### Table of defect formation energy and maximum gap near the Fermi level for point defects in crystals that contain magnesium

Calculated values of defect formation energy and maximum gap near the Fermi level for 7 point defects in crystals that contain magnesium follow. Method: PBE, program: Quantum ESPRESSO.

| crystal | crystal structure | defect | defect formation energy (eV) | max. gap near the Fermi level (eV) |
|---|---|---|---|---|
| MgMoH2O5 | P-1 | Mo vacancy, cell of 35 atoms | 11.07 | 2.251 |
| MgZnO2 | Pmn2_1 | Zn-on-Mg antisite, cell of 32 atoms | 2.37 | 1.754 |
| MgO | P6_3/mmc | Mg interstitial, cell of 33 atoms | 6.01 | 3.040 |
| MgGa4CdO8 | F-43m | O vacancy (next to 1 Cd and 3 Ga), cell of 27 atoms | 3.49 | 0.920 |
| MgHgF4 | Cmmm | Hg-on-Mg antisite, −0.8% biaxial strain in the (100) plane, cell of 24 atoms | 6.50 | 1.743 |
| MgZn2CdS4 | Pm | Mg-on-Zn antisite (site 1 of 2), cell of 32 atoms | -1.22 | 1.999 |
| MgGaInO4 | R3m | In-on-Ga antisite, cell of 28 atoms | 1.24 | 1.889 |

The defect formation energy and the maximum gap near the Fermi level do not follow each other in any clear way here.

Energies are given for neutral defects, with atoms exchanged with the pure elements.